Lattice parameter b and lattice parameter a for a set of crystals of space group P2_1 that contain platinum

This table covers 8 crystals of space group P2_1 that contain platinum. For each, it gives the lattice parameter b and lattice parameter a, calculated with PBEsol in GPAW.

| crystal | b (Å) | a (Å) |
|---|---|---|
| Pt2Bi3P | 6.46 | 6.48 |
| TiPtSiGe | 6.26 | 5.54 |
| Pt2BiP3 | 5.96 | 5.97 |
| Al2CuPt | 4.88 | 4.74 |
| Al2NiPt | 4.77 | 4.73 |
| CoPtSi2 | 4.65 | 4.56 |
| CoPtGe2 | 4.53 | 4.59 |
| CoPtSiGe | 4.44 | 4.48 |

The lattice parameter a ranges from 4.48 Å for CoPtSiGe to 6.48 Å for Pt2Bi3P. Crystals with a larger lattice parameter b tend to have a larger lattice parameter a. An exception is TiPtSiGe. Its lattice parameter b of 6.26 Å is larger than the 5.96 Å of Pt2BiP3. Its lattice parameter a of 5.54 Å is smaller than the 5.97 Å of Pt2BiP3. On average, the lattice parameter a is 4.54 Å for the 3 crystals that contain cobalt. For the rest, it is 5.49 Å.